**Calculated elastic constant C44 and shear modulus of crystals that contain aluminium**

This table covers 10 crystals that contain aluminium. The elastic constant C44 and shear modulus shown for each were calculated with PET-OMAD-S, with UPET 0.3.1 as the code.

```
crystal                C44 (GPa)  shear modulus (GPa)
Al3Cu (Cu3Au type)          30.0                33.77
AlCo (P2_13)                69.0                77.20
Al2Ga4PN5 (P3m1)            76.0                80.65
AlPS4 (I-4)                 26.1                15.65
CaAl2C2 (P-3m1)            106.3               105.89
AlGa2Sb3 (P3m1)             24.0                27.26
Al3Ag (P4/mmm)              30.2                34.82
AlIn4SbAs4 (I-4)            33.5                24.82
ZrAlAu (half-Heusler)       65.6                58.54
ZnAl7 (P4/mmm)              37.3                33.58
```

- The shear modulus is highest for CaAl2C2 (105.89 GPa) and lowest for AlPS4 (15.65 GPa).
- Broadly speaking, the crystals whose elastic constant C44 is higher are also the ones whose shear modulus is higher.
- For AlIn4SbAs4 against Al3Cu it works the other way: the higher elastic constant C44 belongs to AlIn4SbAs4 (33.5 GPa against 30.0 GPa), but the shear modulus of AlIn4SbAs4 is lower (24.82 GPa against 33.77 GPa).